The table below lists the ionisation energy and mean nearest-neighbour distance of 13 films with (100) faces, calculated at the PBEsol level with GPAW 26.7.0.

```
crystal,crystal structure,film,ionisation energy (eV),mean nearest-neighbour distance (Å)
GeO2(100),P4_32_12,10.0 Å,8.315,1.770
AlGa2SbAs2(100),Imm2,4.1 Å,5.003,2.450
Zn2SeS(100),Pmn2_1,3.9 Å,6.151,2.274
Ga5SbAs4(100),Imm2,6.1 Å,4.949,2.477
Al2O3(100),C2/m,17.3 Å,6.876,1.798
Si5Ge2C3(100),C2,11.4 Å,4.580,2.013
GaIn2As3(100),I-4m2,8.4 Å,4.879,2.542
Ga2InSbAs2(100),Imm2,6.3 Å,4.790,2.521
SiGeO4(100),Pmn2_1,5.6 Å,8.063,1.725
Si3GeC2(100),Imm2,8.0 Å,5.195,1.954
Cd2Pb3Te5(100),C2/m,19.2 Å,4.878,2.955
SiO2(100),P4_12_12,7.6 Å,8.015,1.633
Al4GaAs5(100),I-4,13.5 Å,4.952,2.478
```

The mean nearest-neighbour distance is largest for Cd2Pb3Te5(100) (2.955 Å) and smallest for SiO2(100) (1.633 Å). Across the table, the mean nearest-neighbour distance generally runs opposite to the ionisation energy: where the ionisation energy is higher, the mean nearest-neighbour distance is usually smaller. For Al4GaAs5(100) and Si5Ge2C3(100) the tendency does not hold. With 4.952 eV, the ionisation energy of Al4GaAs5(100) is higher than the 4.580 eV of Si5Ge2C3(100), yet its mean nearest-neighbour distance, 2.478 Å, is larger than 2.013 Å.